For 12 point defects in crystals that contain chromium, the density of states near the Fermi level and maximum atomic spin moment were calculated with r2SCAN using VASP 6.6.1, and the results are collected in the table below. The crystal structures were relaxed beforehand with PBEsol, a different method from the one used for the values here.

```json
[
  {"crystal": "CrPt", "crystal structure": "P4/mmm", "defect": "Pt-on-Cr antisite, cell of 32 atoms", "DOS within 0.4 eV of the Fermi level (states/eV per atom)": 1.0, "max. spin moment of an atom (μB)": 2.9},
  {"crystal": "CrIr3", "crystal structure": "Cu3Au type", "defect": "Pt-doped, cell of 32 atoms", "DOS within 0.4 eV of the Fermi level (states/eV per atom)": 0.7, "max. spin moment of an atom (μB)": 2.4},
  {"crystal": "MnCrAs", "crystal structure": "P4/nmm", "defect": "V-doped, cell of 24 atoms", "DOS within 0.4 eV of the Fermi level (states/eV per atom)": 0.7, "max. spin moment of an atom (μB)": 3.5},
  {"crystal": "CrSb2", "crystal structure": "I4/mcm", "defect": "Sb vacancy, cell of 23 atoms", "DOS within 0.4 eV of the Fermi level (states/eV per atom)": 0.6, "max. spin moment of an atom (μB)": 3.1},
  {"crystal": "CrB2", "crystal structure": "P6/mmm", "defect": "Cr vacancy, cell of 23 atoms", "DOS within 0.4 eV of the Fermi level (states/eV per atom)": 0.5, "max. spin moment of an atom (μB)": 2.1},
  {"crystal": "CrW2MoN4", "crystal structure": "P-3m1", "defect": "W vacancy, cell of 31 atoms", "DOS within 0.4 eV of the Fermi level (states/eV per atom)": 0.4, "max. spin moment of an atom (μB)": 2.7},
  {"crystal": "Cr4FeCuS8", "crystal structure": "F-43m", "defect": "12.5% P", "DOS within 0.4 eV of the Fermi level (states/eV per atom)": 0.4, "max. spin moment of an atom (μB)": 3.3},
  {"crystal": "Cr2Se3", "crystal structure": "R-3", "defect": "Cr vacancy (site 3 of 3), cell of 29 atoms", "DOS within 0.4 eV of the Fermi level (states/eV per atom)": 0.3, "max. spin moment of an atom (μB)": 3.0},
  {"crystal": "TaCr3Ag2S8", "crystal structure": "R-3m", "defect": "Ag vacancy, cell of 27 atoms", "DOS within 0.4 eV of the Fermi level (states/eV per atom)": 0.3, "max. spin moment of an atom (μB)": 3.0},
  {"crystal": "Cr2CuSe4", "crystal structure": "spinel", "defect": "Bi-doped, cell of 28 atoms", "DOS within 0.4 eV of the Fermi level (states/eV per atom)": 0.3, "max. spin moment of an atom (μB)": 3.1},
  {"crystal": "Cr4InCuSe8", "crystal structure": "F-43m", "defect": "As-doped, cell of 28 atoms", "DOS within 0.4 eV of the Fermi level (states/eV per atom)": 0.1, "max. spin moment of an atom (μB)": 3.1},
  {"crystal": "Cr2CoO4", "crystal structure": "spinel", "defect": "Mg-doped, cell of 28 atoms", "DOS within 0.4 eV of the Fermi level (states/eV per atom)": 0.0, "max. spin moment of an atom (μB)": 2.9}
]
```

In this table the density of states near the Fermi level and the maximum atomic spin moment vary without any obvious connection to one another. The largest maximum atomic spin moment in the table belongs to V-doped MnCrAs (3.5 μB). The smallest maximum atomic spin moment belongs to the Cr vacancy in CrB2 (2.1 μB).